Table of shear modulus and density across crystals that contain oxygen

The following table gives calculated shear modulus and density for 19 crystals that contain oxygen. The calculations used PBEsol and were carried out in the unnamed plane-wave code. Keep in mind that these calculations say nothing about whether every crystal listed can actually be made. Some are known only on paper.

| crystal | structure | shear modulus (GPa) | density (g/cm³) |
|---|---|---|---|
| Nb2O5 | Pbam | 20 | 3.638 |
| GeO2 | P3_221 | 24 | 4.246 |
| CaSnO2 | P4mm | 12 | 4.529 |
| MgZnAl2Ga2O8 | Imm2 | 89 | 4.904 |
| Ca2In2O5 | C2/c | 48 | 5.304 |
| BaZnSO | Cmcm | 39 | 5.518 |
| Sr2ScRuO6 | Fm-3m | 89 | 5.539 |
| Rb2PbO2 | P2_12_12_1 | 12 | 5.547 |
| Zn2AlInO5 | P6_3/mmc | 56 | 5.725 |
| ZnO | wurtzite | 40 | 5.737 |
| WSi3O8 | Immm | 170 | 6.270 |
| BaSrMn2O6 | Fm-3m | 116 | 6.345 |
| Ba8Bi4H2O | I4/mmm | 20 | 6.371 |
| Na2HfZnO4 | C2/m | 57 | 6.376 |
| Y3BiSe2O4 | Amm2 | 34 | 6.671 |
| Ag6TeO6 | R-3 | 17 | 7.896 |
| TaPO4 | Cmmm | 156 | 8.082 |
| MnBiO3 | R3c | 53 | 8.645 |
| Bi8TeSe3O8 | C2/m | 36 | 9.637 |

The highest density in the table belongs to Bi8TeSe3O8, and the lowest density belongs to Nb2O5. The density and the shear modulus of these crystals do not follow each other in any clear way. For the 4 crystals that contain bismuth, the mean density comes to 7.831 g/cm³. For all others it comes to 5.710 g/cm³.